The table below lists the minimum optical phonon frequency, minimum direct gap, maximum zone-centre phonon frequency without LO shift and mean nearest-neighbour distance of 18 crystals of space group R-3m, which I calculated with PBE in VASP 6.6.1.

| crystal | min. optical phonon at Γ (cm⁻¹) | minimum direct gap (eV) | max. phonon at Γ, no LO shift (cm⁻¹) | mean nearest-neighbour distance (Å) |
|---|---|---|---|---|
| GaN | 111 | 1.19 | 813.5 | 1.7652 |
| TaAgN2 | 50 | 1.22 | 713.6 | 2.1066 |
| Li7Ag2N3 | -136 | 1.17 | 682.9 | 2.0570 |
| Sc4InN5 | 95 | 1.42 | 624.5 | 2.2677 |
| MgZrN2 | 154 | 2.08 | 615.7 | 2.2468 |
| BaGeF6 | 28 | 5.55 | 577.5 | 1.9624 |
| ZrRuN2 | 102 | 0.70 | 571.1 | 2.1993 |
| LiCoO2 | 224 | 1.06 | 569.0 | 1.9766 |
| KScO2 | 119 | 4.10 | 507.4 | 2.3111 |
| LiLuO2 | 72 | 4.32 | 498.7 | 2.2633 |
| MgS2 | 164 | 1.07 | 495.1 | 2.2694 |
| ZnGeO2 | -138 | 0.78 | 431.2 | 2.2407 |
| NaBiO2 | -33 | 1.56 | 394.4 | 2.4694 |
| Sr2BrN | 73 | 1.99 | 358.6 | 2.8080 |
| K4HgP2 | 50 | 1.01 | 311.7 | 2.9357 |
| NaBiS2 | 81 | 1.62 | 247.1 | 2.8781 |
| RbLaS2 | 64 | 2.89 | 234.0 | 3.0439 |
| K2BrCl | 78 | 4.46 | 141.2 | 3.2476 |

Sorting the table by maximum zone-centre phonon frequency without LO shift puts most crystals in roughly the reverse order by mean nearest-neighbour distance, so a higher maximum zone-centre phonon frequency without LO shift usually means a smaller mean nearest-neighbour distance. One exception is Sc4InN5: its maximum zone-centre phonon frequency without LO shift is higher than that of LiCoO2 (624.5 cm⁻¹ against 569.0 cm⁻¹), yet its mean nearest-neighbour distance is larger (2.2677 Å against 1.9766 Å).

I find the highest maximum zone-centre phonon frequency without LO shift for GaN, 813.5 cm⁻¹, and the lowest maximum zone-centre phonon frequency without LO shift for K2BrCl, 141.2 cm⁻¹. I split the table into the 7 crystals that contain nitrogen and the remainder. The mean maximum zone-centre phonon frequency without LO shift is 625.7 cm⁻¹ in the first group and 400.7 cm⁻¹ in the second. A negative value in this phonon table stands for an imaginary frequency. Where one appears, I take it to mean that the structure is not stable as given.